**Table of volume per atom and density for crystals that contain aluminium**

Calculations with PBE in CP2K gave the volume per atom and density shown here. The table contains 10 crystals that contain aluminium. The mean atomic mass is not a result of the calculations. It follows from the formula.

<table>
<tr><th>crystal</th><th>mean atomic mass (u)</th><th>volume per atom (Å³)</th><th>density (g/cm³)</th></tr>
<tr><td>ScAlInAs3 (Imm2)</td><td>68.6</td><td>27.369</td><td>4.161</td></tr>
<tr><td>AlGa2In3As3P3 (P31m)</td><td>69.0</td><td>25.257</td><td>4.540</td></tr>
<tr><td>Al2GaSb3As4P2 (Cm)</td><td>70.9</td><td>25.005</td><td>4.707</td></tr>
<tr><td>ZrAl (R-3m)</td><td>59.1</td><td>20.415</td><td>4.807</td></tr>
<tr><td>AlSb (P4/mmm)</td><td>74.4</td><td>24.664</td><td>5.007</td></tr>
<tr><td>NbAlB4 (Pmmm)</td><td>27.2</td><td>8.904</td><td>5.070</td></tr>
<tr><td>Al2CoCu (P4mm)</td><td>44.1</td><td>13.027</td><td>5.623</td></tr>
<tr><td>Al2Ru (CdI2 type)</td><td>51.7</td><td>15.043</td><td>5.705</td></tr>
<tr><td>Al2Ni2CuAg (Amm2)</td><td>57.1</td><td>15.639</td><td>6.066</td></tr>
<tr><td>TiAlCoIr (P4mm)</td><td>81.5</td><td>13.431</td><td>10.076</td></tr>
</table>

The volume per atom ranges from 8.904 Å³ for NbAlB4 to 27.369 Å³ for ScAlInAs3. The density mostly falls as the volume per atom rises. Crystals with a larger volume per atom usually show a lower density. Al2Ni2CuAg and NbAlB4 go against this tendency. Al2Ni2CuAg has the larger volume per atom of the two (15.639 Å³ against 8.904 Å³). Yet its density is higher (6.066 g/cm³ against 5.070 g/cm³). A larger volume per atom would lower the density of Al2Ni2CuAg. Heavier atoms raise it again. The mean atomic mass is 57.1 u for Al2Ni2CuAg and 27.2 u for NbAlB4. The mass wins, and Al2Ni2CuAg is the denser of the two. The 3 crystals that contain arsenic have a mean volume per atom of 25.877 Å³. The other crystals have a mean of 15.875 Å³.